### Point defects in crystals that contain magnesium compared by distance to the site's neighbours and change in volume per atom

The table below gives the calculated distance to the site's neighbours and change in volume per atom of 11 point defects in crystals that contain magnesium, obtained with PBE in the unnamed plane-wave code.

| crystal | crystal structure | defect | mean distance to neighbours (Å) | change in volume (%) |
|---|---|---|---|---|
| Mg4Te3S | P3m1 | Se-doped, cell of 32 atoms | 2.6172 | -1.598 |
| Mg5Al3 | Amm2 | Zn-doped, cell of 64 atoms | 3.0417 | -0.132 |
| MgZnCd4Te6 | Cm | Al-doped, cell of 36 atoms | 2.7086 | -0.105 |
| Mg2ZnCd4HgTe8 | Imm2 | 6.25% Sb | 2.7823 | -0.012 |
| PrMg2 | cubic Laves | 12.5% Ca | 3.6874 | 0.406 |
| MgZn5O6 | Cm | 20% Fe | 1.9925 | 0.674 |
| MgCdS2 | P3m1 | As-doped, cell of 36 atoms | 2.6112 | 0.800 |
| Mg2Zn3O5 | Imm2 | 20% N | 2.0360 | 1.080 |
| BaSr2MgGe2O8 | P-3m1 | F-doped, cell of 28 atoms | 2.2165 | 1.912 |
| Mg2ZnCdTe4 | P1 | In-doped, cell of 32 atoms | 2.9928 | 2.224 |
| Mg2InSn | Cmmm | 25% Pb | 3.3150 | 7.596 |

In this table there is no clear relation between change in volume per atom and distance to the site's neighbours. PrMg2 with 12.5% Ca has the largest distance to the site's neighbours in the table (3.6874 Å), and MgZn5O6 with 20% Fe the smallest distance to the site's neighbours (1.9925 Å).